The table lists volume per atom and Poisson's ratio for 6 crystals that contain arsenic. All values were calculated at the PBE+D3(BJ) level with VASP.

| crystal | structure | volume per atom (Å³) | Poisson's ratio |
|---|---|---|---|
| InBAsN | P-6m2 | 18.3 | 0.32 |
| ScAsTeSe2 | R3m | 24.0 | 0.22 |
| MoAsBr | R3m | 19.7 | 0.22 |
| Al4As3P | Cm | 22.1 | 0.27 |
| IrAsI | P3m1 | 22.2 | 0.30 |
| LaAsI6 | R3 | 40.9 | 0.28 |

The values of Poisson's ratio give no clear indication of volume per atom here.